# Calculated maximum atomic spin moment and density of states near the Fermi level for point defects in crystals that contain titanium

Using CP2K 2026.2 with PBEsol, we computed the maximum atomic spin moment and density of states near the Fermi level of 8 point defects in crystals that contain titanium. The results are listed in the table. All crystals had first been relaxed with r2SCAN, and these structures were then used for the calculations.

| crystal | crystal structure | defect | max. spin moment of an atom (μB) | DOS within 0.4 eV of the Fermi level (states/eV per atom) |
|---|---|---|---|---|
| Ti2O3 | R-3c | Mn-doped, cell of 40 atoms | 4.4 | 0.461 |
| Sr2TiNbO6 | P4/mmm | Mn-doped, cell of 40 atoms | 4.4 | 0.200 |
| TiAg | P4/nmm | Mn-doped, cell of 32 atoms | 3.7 | 0.636 |
| TiNbCN | P-6m2 | 16.7% Mn | 3.2 | 0.475 |
| Ti2Rh | I4/mmm | Mn-doped, cell of 27 atoms | 3.4 | 0.708 |
| TiFe2Sn | Heusler | Sn vacancy, cell of 31 atoms | 2.4 | 0.863 |
| TiTa3W2N6 | P3m1 | 16.7% P | 0.0 | 0.384 |
| HfTi2VO8 | Cmm2 | Bi-doped, cell of 24 atoms | 0.9 | 0.158 |

Sorting the crystals by density of states near the Fermi level did not bring them into any recognisable order of maximum atomic spin moment.